The table lists the change in volume per atom, distance to the site's neighbours and substitution energy of 11 point defects in crystals that contain tungsten, as calculated with PET-OMAD-S+D3(BJ) in UPET.

| crystal | crystal structure | defect | change in volume (%) | mean distance to neighbours (Å) | substitution energy (eV) |
|---|---|---|---|---|---|
| W4Se5S3 | P3m1 | N-doped, cell of 36 atoms | -0.975 | 2.02 | 1.578 |
| W3MoS8 | Imm2 | V-doped, cell of 24 atoms | -0.900 | 2.33 | -0.414 |
| WSeS | P-6m2 | V-doped, cell of 24 atoms | -0.940 | 2.35 | -0.545 |
| WMoSe4 | P-6m2 | S-doped, cell of 24 atoms | -0.704 | 2.39 | -0.664 |
| W4SeS7 | P3m1 | P-doped, cell of 48 atoms | -0.390 | 2.44 | 0.732 |
| WS2 | P6_3/mmc | Cl-doped, cell of 24 atoms | 0.167 | 2.45 | 1.003 |
| WMoS4 | P-6m2 | Sb-doped, cell of 24 atoms | 3.198 | 2.53 | 5.527 |
| WMo3S8 | Pmm2 | As-doped, cell of 24 atoms | 0.599 | 2.54 | 1.741 |
| WMoSeS3 | Pm | Br-doped, cell of 24 atoms | 0.204 | 2.55 | 0.413 |
| WMoTe2Se2 | P3m1 | Br-doped, cell of 24 atoms | 0.372 | 2.56 | 0.676 |
| WTeSe | P-6m2 | I-doped, cell of 24 atoms | 1.911 | 2.73 | 1.173 |

A change in volume per atom of 3.198 % is calculated for Sb-doped WMoS4, the largest value in the table. The smallest, -0.975 %, belongs to N-doped W4Se5S3. Where the change in volume per atom is larger, the distance to the site's neighbours is usually larger too. Sb-doped WMoS4 does not follow this tendency. Compared with Br-doped WMoTe2Se2, it has the larger change in volume per atom (3.198 % against 0.372 %), but the smaller distance to the site's neighbours (2.53 Å against 2.56 Å).

The defects are neutral, and their energies refer to atoms exchanged with the pure elements.